Calculated distance to the site's neighbours, substitution energy and change in volume per atom of point defects in crystals that contain germanium

The table lists the distance to the site's neighbours, substitution energy and change in volume per atom of 17 point defects in crystals that contain germanium, calculated with PBE in the unnamed code.

| crystal | crystal structure | defect | mean distance to neighbours (Å) | substitution energy (eV) | change in volume (%) |
|---|---|---|---|---|---|
| Si3Ge2C | Cm | B-doped, cell of 36 atoms | 1.6726 | 0.40 | -2.72 |
| Ge3C5 | P-43m | B-doped, cell of 64 atoms | 1.7446 | -0.09 | -1.65 |
| Si4GeSnC4 | Cm | P-doped, cell of 30 atoms | 1.8545 | 1.47 | -0.41 |
| Si4GeC3 | P-43m | Ga-doped, cell of 64 atoms | 2.1643 | 0.86 | 0.36 |
| Si7Ge6Sn | R3m | B-doped, cell of 42 atoms | 2.1645 | 0.88 | -2.12 |
| SnGeSiC | R3m | P-doped, cell of 28 atoms | 2.2617 | -0.99 | 3.93 |
| Co2Ni2Si7Ge | Fmm2 | As-doped, cell of 24 atoms | 2.3771 | 0.84 | 1.56 |
| NiGe | Pnma | As-doped, cell of 32 atoms | 2.4254 | 0.09 | 0.20 |
| SiGe7 | P-43m | Al-doped, cell of 64 atoms | 2.4748 | 0.15 | -0.26 |
| SiGe6 | R-3m | As-doped, cell of 42 atoms | 2.5154 | 0.38 | 0.81 |
| SiGe4Sn3 | P-43m | Al-doped, cell of 32 atoms | 2.5163 | 0.01 | -1.41 |
| CaSiGe | R3m | As-doped, cell of 36 atoms | 2.5830 | -0.22 | 0.15 |
| TiSiGe | F222 | Al-doped, cell of 36 atoms | 2.7389 | 0.03 | 0.09 |
| GeSn | R-3m | Sb-doped, cell of 28 atoms | 2.8133 | 0.03 | 0.52 |
| TiNbSiGe | Cm | Mn-doped, cell of 32 atoms | 2.8242 | 1.21 | -0.72 |
| Nb3Ge | Pm-3n | Mo-doped, cell of 32 atoms | 2.9783 | -0.01 | -0.56 |
| ZrGeTe | P4/nmm | Se-doped, cell of 24 atoms | 3.2402 | -0.66 | -1.19 |

Of all entries, P-doped SnGeSiC shows the largest change in volume per atom (3.93 %) and B-doped Si3Ge2C the smallest change in volume per atom (-2.72 %). No clear relation between the distance to the site's neighbours and the change in volume per atom is seen in this table.